For 6 crystals of three elements, the table gives the minimum direct gaps. These are calculated values, obtained with PW91 in GPAW 26.7.0. We did not relax the structures with the same method: that step had already been done with r2SCAN. The mean atomic mass column is read off the formula of each crystal and was not calculated.

```json
[
  {"crystal": "Si14GeSn", "structure": "P-4m2", "mean atomic mass (u)": 36.53, "minimum direct gap (eV)": 0.33},
  {"crystal": "Si5Ge6Sn", "structure": "Pm", "mean atomic mass (u)": 57.91, "minimum direct gap (eV)": 0.34},
  {"crystal": "K2NiF6", "structure": "Fm-3m", "mean atomic mass (u)": 27.88, "minimum direct gap (eV)": 1.83},
  {"crystal": "PbTiO3", "structure": "I4/m", "mean atomic mass (u)": 60.61, "minimum direct gap (eV)": 2.23},
  {"crystal": "MoPb2O5", "structure": "C2/m", "mean atomic mass (u)": 73.79, "minimum direct gap (eV)": 2.93},
  {"crystal": "WPb2O5", "structure": "C2/m", "mean atomic mass (u)": 84.78, "minimum direct gap (eV)": 3.15}
]
```

As a rule of thumb, a higher mean atomic mass goes with a larger minimum direct gap in this table, with some exceptions. One exception: Si14GeSn has a higher mean atomic mass than K2NiF6 (36.53 u against 27.88 u), while its minimum direct gap is smaller (0.33 eV against 1.83 eV). If we take the 3 crystals that contain lead, their minimum direct gap averages 2.77 eV. For the rest of the table the average is 0.83 eV.